# Computed maximum atomic spin moment and maximum gap near the Fermi level for silver-doped crystals

The table lists the maximum atomic spin moment and maximum gap near the Fermi level of 14 silver-doped crystals, calculated with PBE in VASP.

```
crystal,crystal structure,defect,max. spin moment of an atom (μB),max. gap near the Fermi level (eV)
SiO2,I-42d,"Ag-doped, cell of 24 atoms",0.8,4.164
CaMgF4,Cmmm,"Ag-doped, cell of 24 atoms",0.6,4.173
CaF2,Pnma,"Ag-doped, cell of 24 atoms",0.5,4.860
MgZnGe2O6,R3,"Ag-doped, cell of 40 atoms",0.4,1.380
MgGeO3,R-3,"Ag-doped, cell of 40 atoms",0.4,2.082
Mg2SiO4,spinel,"Ag-doped, cell of 56 atoms",0.4,3.231
Si3GeO8,C2/m,"Ag-doped, cell of 36 atoms",0.4,2.515
ZnBeO2,I-42d,"Ag-doped, cell of 40 atoms",0.3,1.822
TiO2,P4_2/mnm,"Ag-doped, cell of 48 atoms",0.3,1.145
HfGeO4,Cmmm,"Ag-doped, cell of 24 atoms",0.3,1.412
MgZn2CdO4,Pm,"Ag-doped, cell of 32 atoms",0.3,0.406
SnSiO4,Cmmm,"Ag-doped, cell of 24 atoms",0.3,0.680
SrCl2,fluorite,"Ag-doped, cell of 24 atoms",0.2,3.922
AlInHgSe2S2,C2,"Ag-doped, cell of 35 atoms",0.1,1.054
```

A larger maximum atomic spin moment tended to go with a larger maximum gap near the Fermi level. Ag-doped MgZnGe2O6 (maximum atomic spin moment 0.4 μB, maximum gap near the Fermi level 1.380 eV) and Ag-doped SrCl2 (maximum atomic spin moment 0.2 μB, maximum gap near the Fermi level 3.922 eV) did not fit: the crystal with the larger maximum atomic spin moment had the smaller maximum gap near the Fermi level.